**Computed entropy at 298 K, bulk modulus and minimum optical phonon frequency in crystals of space group P4_2/mnm**

Using UPET with PET-OMAD-S, I calculated the entropy at 298 K, bulk modulus and minimum optical phonon frequency of 8 crystals of space group P4_2/mnm, as listed below.

```
crystal  entropy at 298 K (J/(K·mol of atoms))  bulk modulus (GPa)  min. optical phonon at Γ (cm⁻¹)
InP                                      33.19                59.6                             22.2
CdO                                      30.15                91.5                             29.6
AlAs                                     28.86                61.9                             30.6
GaP                                      27.43                73.5                             30.9
GaN                                      17.20               169.2                             77.1
MgO                                      15.47               108.1                             98.1
AlN                                      10.83               182.9                            137.5
BeO                                       7.59               198.6                            163.2
```

Crystals with a higher minimum optical phonon frequency mostly had a higher bulk modulus as well. This did not hold for AlAs compared with CdO. With a higher minimum optical phonon frequency of 30.6 cm⁻¹ against 29.6 cm⁻¹, AlAs still had a lower bulk modulus, 61.9 GPa against 91.5 GPa. Of all the crystals in the table, BeO came out with the highest bulk modulus, 198.6 GPa, while InP came out with the lowest bulk modulus, 59.6 GPa.